We calculated electron affinity, ionisation energy, mean nearest-neighbour distance and band gap for 10 films with (110) faces that contain oxygen. All values come from PBEsol calculations carried out in the unnamed plane-wave code.

| crystal | crystal structure | film | electron affinity (eV) | ionisation energy (eV) | mean nearest-neighbour distance (Å) | band gap (eV) |
|---|---|---|---|---|---|---|
| TaGaO4(110) | I4_1/amd | 9.1 Å | 4.2 | 7.62 | 1.8664 | 3.381 |
| ZrTiO4(110) | C2/m | 7.4 Å | 3.8 | 7.14 | 1.8657 | 3.292 |
| TiO2(110) | – | 12 Å, O at the surface | 4.5 | 6.80 | 1.8643 | 2.269 |
| Bi2SeO6(110) | Ccce | 10.7 Å | 4.0 | 6.60 | 1.9002 | 2.584 |
| HfO2(110) | P2_1/c | 10.8 Å | 2.0 | 5.93 | 2.0291 | 3.929 |
| Mg5Zn2O7(110) | – | 10 Å, Zn at the surface | 4.5 | 5.77 | 2.0612 | 1.230 |
| TaCrO4(110) | I4_1md | 4.6 Å | 5.0 | 5.74 | 1.8650 | 0.779 |
| Mg3Zn2O5(110) | I4/mmm | 4.2 Å | 2.9 | 5.06 | 2.0984 | 2.168 |
| MgO(110) | – | 10 Å, Mg at the surface | 2.6 | 4.67 | 2.0514 | 2.108 |
| Ba4P2O(110) | Cmce | 6.5 Å | 1.7 | 2.51 | 2.7213 | 0.854 |

There is a general tendency for a larger band gap to go with a higher ionisation energy. The tendency does not hold for HfO2(110) and ZrTiO4(110). Although the band gap of HfO2(110) is larger (3.929 eV compared with 3.292 eV), its ionisation energy of 5.93 eV is lower than the 7.14 eV of ZrTiO4(110).

The same kind of deviation appears for Mg3Zn2O5(110) and Mg5Zn2O7(110). With 2.168 eV, Mg3Zn2O5(110) has the larger band gap of the two (against 1.230 eV for Mg5Zn2O7(110)), and yet its ionisation energy of 5.06 eV is lower than the value of 5.77 eV for Mg5Zn2O7(110). The largest band gap in the table belongs to HfO2(110) (3.929 eV), the smallest to TaCrO4(110) (0.779 eV).